## Calculated formation energy, mean nearest-neighbour distance and density of crystals of space group C222

For 12 crystals of space group C222, the formation energy, mean nearest-neighbour distance and density were calculated with PBEsol using VASP 6.6.1, and the results are collected below. Unlike the calculated columns, the mean atomic mass comes from the formula.

\begin{tabular}{lrrrr}
\hline
crystal & mean atomic mass (u) & formation energy (eV/atom) & mean nearest-neighbour distance (Å) & density (g/cm³) \\
\hline
Ge2BiSb3Se8 & 97 & -0.19 & 2.78 & 6.2 \\
CdHgAs2P2 & 87 & 0.00 & 2.39 & 6.2 \\
Sc2NbVGa4Sb4 & 83 & -0.31 & 2.75 & 7.3 \\
ZrTaW2Si8 & 72 & -0.45 & 2.53 & 8.4 \\
ZrTi2TaSi4Ge4 & 64 & -0.55 & 2.59 & 7.0 \\
Al8NiAgIr2 & 64 & -0.43 & 2.53 & 6.9 \\
Li2Ta3NbIn2N8 & 62 & -0.72 & 2.15 & 9.7 \\
HfVW2O8 & 60 & -2.39 & 1.95 & 9.0 \\
Al8NiCuIr2 & 60 & -0.50 & 2.52 & 6.7 \\
Al8CoNiIr2 & 60 & -0.53 & 2.50 & 6.7 \\
Nb3VO8 & 38 & -2.60 & 1.96 & 5.6 \\
Y2Sc5AlN8 & 34 & -1.82 & 2.22 & 4.8 \\
\hline
\end{tabular}

CdHgAs2P2 has the highest formation energy (0.00 eV/atom) and Nb3VO8 the lowest formation energy (-2.60 eV/atom). Crystals with a higher formation energy tend to have a higher mean atomic mass as well. Al8NiCuIr2 runs against this trend: its formation energy is higher than that of ZrTi2TaSi4Ge4 (-0.50 eV/atom against -0.55 eV/atom), yet its mean atomic mass is lower (60 u against 64 u). The mean formation energy is -1.77 eV/atom among the 3 crystals that contain vanadium and -0.58 eV/atom among the rest.